Table of surface energy and mean nearest-neighbour distance for films that contain platinum

This report covers 9 films that contain platinum. Their surface energy and mean nearest-neighbour distance were obtained from MEAM calculations carried out with LAMMPS.

| crystal | crystal structure | film | surface energy (J/m²) | mean nearest-neighbour distance (Å) |
|---|---|---|---|---|
| PtMo(001) | Pmma | 19.6 Å | 2.1 | 2.72 |
| Pt2Mo(001) | Immm | 12.4 Å | 2.7 | 2.71 |
| VPt2(001) | Immm | 8.4 Å | 2.9 | 2.68 |
| NiPt3(111) | Cu3Au type | 6.7 Å | 1.7 | 2.67 |
| CoPt(11-20) | R-3m | 8.1 Å | 2.3 | 2.58 |
| FePt(10-10) | R-3m | 4.7 Å | 2.5 | 2.55 |
| Cu3Pt(110) | Pmmm | 8.7 Å | 1.4 | 2.52 |
| Cu4Pt(10-11) | R-3m | 6.8 Å | 1.4 | 2.50 |
| Cu6Pt(100) | C2/m | 8.6 Å | 1.3 | 2.49 |

Most crystals with a larger mean nearest-neighbour distance also show a higher surface energy, but this holds as a tendency rather than a rule. The tendency does not hold for PtMo(001) and VPt2(001). The mean nearest-neighbour distance of PtMo(001) is larger, 2.72 Å compared with 2.68 Å, but its surface energy, 2.1 J/m², is lower than that of VPt2(001), 2.9 J/m². The highest surface energy belongs to VPt2(001) (2.9 J/m²), the lowest surface energy to Cu6Pt(100) (1.3 J/m²).